Calculated band gap, surface energy and ionisation energy of films with (001) faces

Calculations with PBEsol in VASP gave the band gap, surface energy and ionisation energy of 15 films with (001) faces. The table shows the results.

```
crystal	crystal structure	film	band gap (eV)	surface energy (J/m²)	ionisation energy (eV)
MgF2(001)	rutile	13.8 Å	6.080	1.1	7.795
SrZrO3(001)	Pnma	8.6 Å	3.549	1.2	5.831
HfGeO4(001)	I4_1/a	7.9 Å	3.537	1.2	7.601
KTcO4(001)	I4_1/a	9.4 Å	3.410	0.1	7.668
ZrTiO4(001)	C2/m	19.4 Å	2.985	1.2	8.300
SiGeN2O(001)	P2_1	19.3 Å	2.788	1.6	6.542
TiO2(001)	Pbcn	12.2 Å	2.434	1.2	6.902
Na3PS4(001)	I-43m	17.3 Å	2.322	0.3	5.707
BaO(001)	rock salt	14.0 Å	1.987	0.4	3.170
Cs2Te(001)	Pnma	11.4 Å	1.730	0.2	3.022
YGaO3(001)	C2/m	18.1 Å	1.644	1.6	6.692
AlAs(001)	Pa-3	7.0 Å	1.599	0.5	5.603
MgZn2O3(001)	Immm	9.0 Å	0.767	1.7	5.809
BaZrS3(001)	Pnma	3.5 Å	0.645	0.9	4.721
Ca3AsN(001)	Pnma	10.0 Å	0.462	0.9	2.054
```

The band gap and the ionisation energy tend to rise together. A larger band gap usually goes with a higher ionisation energy. An exception is BaO(001). Its band gap of 1.987 eV is larger than the 0.767 eV of MgZn2O3(001). Its ionisation energy of 3.170 eV is lower than the 5.809 eV of MgZn2O3(001). SrZrO3(001) and ZrTiO4(001) are another exception. SrZrO3(001) has the larger band gap, with 3.549 eV against 2.985 eV. Yet its ionisation energy is lower than that of ZrTiO4(001), with 5.831 eV against 8.300 eV. ZrTiO4(001) has the highest ionisation energy in the table, 8.300 eV. Ca3AsN(001) has the lowest, 2.054 eV.